For this part of the work we calculated the minimum optical phonon frequency, maximum zone-centre phonon frequency without LO shift and formation energy of 8 crystals that contain gallium, using PET-OMat-S as implemented in UPET 0.3.1, and the results are collected in the table below.

| crystal | structure | min. optical phonon at Γ (cm⁻¹) | max. phonon at Γ, no LO shift (cm⁻¹) | formation energy (eV/atom) |
|---|---|---|---|---|
| Al4GaBN6 | Cm | -238.63 | 899.45 | -1.115 |
| Ga2AgS4 | I4/mmm | -122.71 | 401.90 | 0.110 |
| Ga7Sb6N | R3m | -92.35 | 542.68 | 0.015 |
| Al4GaInSb6 | P3m1 | 26.42 | 315.75 | -0.130 |
| Ga2NiAu | P3m1 | 39.29 | 250.39 | -0.042 |
| GaIn2As2N | Imm2 | 46.26 | 471.32 | -0.046 |
| Ga3InBi2N6 | P31m | 67.31 | 597.33 | 0.174 |
| Al2GaBN4 | Cm | 82.68 | 819.25 | -0.945 |

Of all the entries, Al2GaBN4 shows the highest minimum optical phonon frequency, namely 82.68 cm⁻¹, and Al4GaBN6 the lowest, namely -238.63 cm⁻¹. As far as this table shows, the minimum optical phonon frequency and the formation energy vary independently of each other. For the rest of the table the mean minimum optical phonon frequency is -66.34 cm⁻¹, whereas for the 3 crystals that contain indium it is 46.66 cm⁻¹. This table reports the computed phonon frequencies, with imaginary frequencies given as negative numbers. Any such value indicates that the structure is not stable in its present form.